### Calculated surface energy and mean nearest-neighbour distance of films that contain germanium

In this section we turn to 19 films that contain germanium, whose surface energy and mean nearest-neighbour distance were calculated with MACE-MPA-0 using MACE and are set out in the table below.

| crystal | crystal structure | film | surface energy (J/m²) | mean nearest-neighbour distance (Å) |
|---|---|---|---|---|
| MgGeO3(001) | C2/c | 7.6 Å | 1.2 | 1.7974 |
| HfGeO4(010) | P2_1/m | 7.8 Å | 0.5 | 1.8276 |
| SnGeSiC(11-20) | R3m | 3.7 Å | 0.8 | 2.0122 |
| Si5Ge4C(11-20) | R3m | 3.8 Å | 0.7 | 2.2103 |
| CoPdSiGe(110) | P4mm | 4.6 Å | 0.7 | 2.3535 |
| NiGe(001) | Pnma | 5.7 Å | 1.2 | 2.3692 |
| CoIrSiGe(001) | P2_1 | 9.5 Å | 1.8 | 2.3772 |
| PtIrSiGe(010) | Pmc2_1 | 12.2 Å | 1.7 | 2.4133 |
| NiPdGe2(100) | Pmn2_1 | 5.3 Å | 1.1 | 2.4135 |
| NiRuGe2(001) | P2_1 | 9.5 Å | 1.5 | 2.4322 |
| PdPtSiGe(100) | Pmn2_1 | 7.2 Å | 1.2 | 2.4444 |
| WMoGe2(10-10) | P-3m1 | 10.9 Å | 1.7 | 2.5487 |
| W3Si4Ge2(010) | C2/m | 4.6 Å | 1.6 | 2.5541 |
| WSiGe(100) | Cmmm | 9.3 Å | 1.5 | 2.5914 |
| NbReGe4(100) | C2/m | 8.3 Å | 0.9 | 2.6738 |
| ScAuGe(10-10) | P6_3mc | 7.5 Å | 1.2 | 2.7000 |
| BaScSiGe(010) | Amm2 | 6.4 Å | 0.9 | 2.7202 |
| Hf2Ge(101) | I4/mcm | 4.1 Å | 1.8 | 2.7892 |
| GePbSe2(110) | P4/mmm | 14.9 Å | 0.1 | 2.8284 |

Of the crystals listed, GePbSe2(110) has the largest mean nearest-neighbour distance, 2.8284 Å, and MgGeO3(001) the smallest, at 1.7974 Å. In this table the surface energy does not follow the mean nearest-neighbour distance in any evident manner. A similar mean nearest-neighbour distance does not imply a similar surface energy, as CoIrSiGe(001) and NiPdGe2(100) show: their mean nearest-neighbour distances of 2.3772 Å and 2.4135 Å nearly coincide, while their surface energies are 1.8 J/m² and 1.1 J/m².